Calculations with LDA in Quantum ESPRESSO 7.5 supplied the band gaps for the 13 crystals that contain selenium listed here. Relaxation of the crystal structures preceded these calculations and was carried out with PBEsol. Unlike the other columns, the mean atomic mass was not calculated but derived from each formula.

```json
[
  {"crystal": "Mg2SeS (Cm)", "mean atomic mass (u)": 40, "band gap (eV)": 2.63},
  {"crystal": "Rb2Se2SN2O3 (Pm)", "mean atomic mass (u)": 44, "band gap (eV)": 1.01},
  {"crystal": "Zn4CdSe5 (I-4m2)", "mean atomic mass (u)": 77, "band gap (eV)": 0.83},
  {"crystal": "NbVSe4 (Cmmm)", "mean atomic mass (u)": 77, "band gap (eV)": 0.00},
  {"crystal": "ZnCd5SeS5 (P2)", "mean atomic mass (u)": 72, "band gap (eV)": 0.83},
  {"crystal": "Pb2SeS (P-4m2)", "mean atomic mass (u)": 131, "band gap (eV)": 0.21},
  {"crystal": "HfFeSe (half-Heusler)", "mean atomic mass (u)": 104, "band gap (eV)": 0.00},
  {"crystal": "Rb2Se3N2O3 (Pm)", "mean atomic mass (u)": 48, "band gap (eV)": 1.29},
  {"crystal": "HfTiSe4 (R-3m)", "mean atomic mass (u)": 90, "band gap (eV)": 0.00},
  {"crystal": "TaCr2AlSe6 (R3)", "mean atomic mass (u)": 79, "band gap (eV)": 0.00},
  {"crystal": "Ga2CuAgSe4 (I-4)", "mean atomic mass (u)": 78, "band gap (eV)": 0.00},
  {"crystal": "Cd2SeS (Cm)", "mean atomic mass (u)": 84, "band gap (eV)": 0.56},
  {"crystal": "Rb2SeS2N2O3 (Pm)", "mean atomic mass (u)": 39, "band gap (eV)": 0.99}
]
```

Crystals with a larger band gap tend, on the whole, to have a lower mean atomic mass. One departure from the rule concerns Cd2SeS and NbVSe4. Although Cd2SeS has the larger band gap (0.56 eV, compared with 0.00 eV), its mean atomic mass of 84 u is higher than the 77 u of NbVSe4.

Also at odds with the trend are Pb2SeS and TaCr2AlSe6. The band gap of Pb2SeS, 0.21 eV, is larger than that of TaCr2AlSe6, 0.00 eV, whereas the mean atomic mass of Pb2SeS, 131 u, is higher than the 79 u found for TaCr2AlSe6. For the 6 members of the table that contain sulfur, the mean band gap comes to 1.04 eV. The other crystals reach a mean of 0.30 eV. Not every crystal in this list is known to be obtainable, and calculations of this sort cannot decide the question. A few exist only on paper.